### Films with (100) faces that contain germanium: calculated minimum direct gap, surface energy relative to the bulk and H2 and electron affinity

The table below lists the minimum direct gap, surface energy relative to the bulk and H2 and electron affinity of 11 films with (100) faces that contain germanium, as calculated with r2SCAN in VASP.

```
crystal,crystal structure,film,minimum direct gap (eV),surface energy against bulk and H2 (J/m²),electron affinity (eV)
GeSn(100),Pmna,"8.6 Å, H-capped",1.0,0.331,3.756
Si3GeSn2(100),Imm2,"6.1 Å, H-capped",1.0,0.185,3.632
SiGe4(100),C2/m,"17.2 Å, H-capped",1.1,0.473,3.555
SiGe(100),Ama2,"9.8 Å, H-capped",1.2,0.230,3.419
Si2Ge3Sn(100),I-4m2,"6.1 Å, H-capped",1.3,0.264,3.323
SiGe3(100),C2/m,"6.5 Å, H-capped",1.4,0.283,3.437
SiGe5(100),I-4m2,"8.0 Å, H-capped",1.4,0.311,3.159
Ge(100),P4_32_12,"5.9 Å, H-capped",1.7,0.360,3.707
Si5Ge(100),Imm2,"5.8 Å, H-capped",1.7,0.171,3.256
SiGe2(100),Imma,"5.9 Å, H-capped",1.7,0.264,3.040
GeSiC2(100),P-4m2,"7.9 Å, H-capped",2.6,-0.200,2.431
```

- Of the crystals in the table, GeSn(100) has the largest electron affinity, at 3.756 eV, and GeSiC2(100) the smallest electron affinity, at 2.431 eV.
- As a broad tendency, the crystals with a larger electron affinity are the ones with a smaller minimum direct gap, though not in every case.
- The tendency does not hold for Ge(100) and SiGe(100). Here the crystal with the larger electron affinity is Ge(100) (3.707 eV against 3.419 eV), but the minimum direct gap of Ge(100) (1.7 eV) is larger than that of SiGe(100) (1.2 eV).
- With electron affinity values of 3.756 eV and 3.707 eV, GeSn(100) and Ge(100) are close in this respect, but their minimum direct gap values of 1.0 eV and 1.7 eV set them clearly apart.